The table lists the mean nearest-neighbour distance and formation energy of 8 crystals that contain aluminium, calculated with PBEsol+D3(BJ) in the unnamed code.

```
crystal	structure	mean nearest-neighbour distance (Å)	formation energy (eV/atom)
AlB3P2N2	Pmm2	1.5991	-0.192
Al2O3	R-3	1.8438	-3.077
ScAl2Ag3O6	C2/m	1.9637	-2.115
AlGaIn2O6	R3	1.9656	-2.069
AlCuS2	P6_3/mmc	2.1740	-0.772
AlAgS2	I-42d	2.3038	-0.806
AlGaAg2S4	I-4	2.3069	-0.692
Mg2Al2Se5	P-3m1	2.4402	-0.986
```

The highest formation energy is found for AlB3P2N2, the lowest formation energy for Al2O3. Mean nearest-neighbour distance varies independently of formation energy across the listed crystals, as far as the table shows. Mean formation energy: -2.420 eV/atom for the 3 crystals that contain oxygen, -0.690 eV/atom for the rest.